**Poisson's ratio and maximum zone-centre phonon frequency without LO shift, crystals that contain oxygen**

Entries: 12 crystals that contain oxygen. For each, Poisson's ratio and maximum zone-centre phonon frequency without LO shift as calculated with SevenNet-0 (SevenNet).

| crystal | structure | Poisson's ratio | max. phonon at Γ, no LO shift (cm⁻¹) |
|---|---|---|---|
| KLiTa2O6 | Cmmm | 0.2125 | 893.57 |
| BaSrHf2O6 | Fm-3m | 0.2521 | 808.71 |
| NbVAg2O6 | Fm-3m | 0.3629 | 796.65 |
| ScTaO4 | Cmmm | 0.3026 | 764.48 |
| AlGaCu2O4 | Imm2 | 0.3411 | 749.57 |
| LaSbO4 | Cmc2_1 | 0.2913 | 731.87 |
| Ba2RuSnO6 | Fm-3m | 0.3000 | 689.17 |
| La2AlInO6 | R-3 | 0.3483 | 668.28 |
| Hf2TiO6 | Immm | 0.3410 | 658.02 |
| LuFeAg2O4 | C2/m | 0.3740 | 601.57 |
| MgCu3O4 | Cm | 0.4307 | 512.46 |
| La2RuBiO6 | R3 | 0.4002 | 470.07 |

MgCu3O4 has the highest Poisson's ratio in the table, 0.4307. KLiTa2O6 has the lowest, 0.2125. Where the maximum zone-centre phonon frequency without LO shift is higher, the Poisson's ratio is mostly lower. Exception: NbVAg2O6 has the higher maximum zone-centre phonon frequency without LO shift (796.65 cm⁻¹ vs 689.17 cm⁻¹ for Ba2RuSnO6), but its Poisson's ratio is higher (0.3629 vs 0.3000). BaSrHf2O6 and NbVAg2O6 match closely in maximum zone-centre phonon frequency without LO shift (808.71 cm⁻¹ vs 796.65 cm⁻¹) while differing in Poisson's ratio (0.2521 vs 0.3629).